Minimum direct gap, surface energy and mean nearest-neighbour distance for a set of films that contain strontium

For 14 films that contain strontium, we calculated the minimum direct gap, surface energy and mean nearest-neighbour distance with r2SCAN, using the unnamed plane-wave code, and collect the results in the following table.

```
crystal           crystal structure    film  minimum direct gap (eV)  surface energy (J/m²)  mean nearest-neighbour distance (Å)
SrN6(010)                      Fddd   5.7 Å                     4.45                   0.36                                 1.37
Sr2TaGaO6(100)                 I4/m   5.5 Å                     4.05                   1.15                                 1.98
Sr2HfSnO6(100)                 I4/m   5.8 Å                     3.67                   1.23                                 2.08
Sr2TiSnO6(100)                 I4/m  11.3 Å                     3.25                   1.26                                 2.05
Sr2ZrSnO6(100)               P4/mbm  11.6 Å                     2.98                   1.30                                 2.12
SrBiClO2(100)                  Cmcm   5.7 Å                     2.86                   0.83                                 2.37
Ba2SrS3(010)                   Immm   9.3 Å                     2.67                   0.38                                 3.08
SrCaZn4P4(010)                 C2/m   4.0 Å                     1.97                   0.75                                 2.45
SrNiO3(10-10)                P6_3mc   4.6 Å                     1.85                   0.75                                 1.99
SrMg2As2(11-20)               P-3m1   8.8 Å                     1.70                   0.86                                 2.72
SrAgBiSe3(010)               P2_1/m   8.4 Å                     1.63                   0.47                                 2.73
BaSrBiCl(110)                P4/mmm   6.6 Å                     1.05                   0.24                                 3.25
Sr2ZnBiP(010)                P2_1/m   6.7 Å                     0.98                   0.77                                 2.67
BaSrCa2Sb2O(100)               I4mm   4.8 Å                     0.96                   0.74                                 2.71
```

Among the crystals in the table, SrN6(010) has the largest minimum direct gap (4.45 eV) and BaSrCa2Sb2O(100) has the smallest minimum direct gap (0.96 eV). Looking down the table, one sees that the mean nearest-neighbour distance mostly runs opposite to the minimum direct gap: crystals with a larger minimum direct gap usually have a smaller mean nearest-neighbour distance.

A comparison of Ba2SrS3(010) with Sr2ZnBiP(010) runs against this tendency: Ba2SrS3(010) has a larger minimum direct gap (2.67 eV against 0.98 eV), and yet its mean nearest-neighbour distance, 3.08 Å, is larger than the 2.67 Å of Sr2ZnBiP(010). For the 4 crystals that contain bismuth, the mean minimum direct gap comes to 1.63 eV. The other crystals give a mean of 2.75 eV.